Listed below are the elastic constant C12 and Debye temperature of 8 crystals that contain nitrogen. None of the values is taken from experiment: each was calculated with PBEsol, with Quantum ESPRESSO 7.5 used for the runs.

| crystal | C12 (GPa) | elastic Debye temperature (K) |
|---|---|---|
| ScAl5N6 (P-4m2) | 50.0 | 757 |
| AlIn3N4 (P-43m) | 125.9 | 442 |
| InAlN2 (P-4m2) | 61.8 | 536 |
| ZrSiGe4N8 (R3m) | 153.1 | 664 |
| YGa2N3 (I-4m2) | 60.7 | 351 |
| ZrHfN2 (P-6m2) | 153.8 | 575 |
| Sc3InN4 (P4/mmm) | 83.2 | 730 |
| Ga2AsN (P-4m2) | 80.7 | 382 |

Of the crystals listed, ZrHfN2 has the highest elastic constant C12 (153.8 GPa), while ScAl5N6 has the lowest elastic constant C12 (50.0 GPa). For the crystals listed here, the Debye temperature cannot be predicted from the elastic constant C12 in any clear way. A similar elastic constant C12 does not guarantee a similar Debye temperature. For InAlN2 and YGa2N3, the elastic constant C12 is 61.8 GPa and 60.7 GPa, but the Debye temperature is 536 K and 351 K.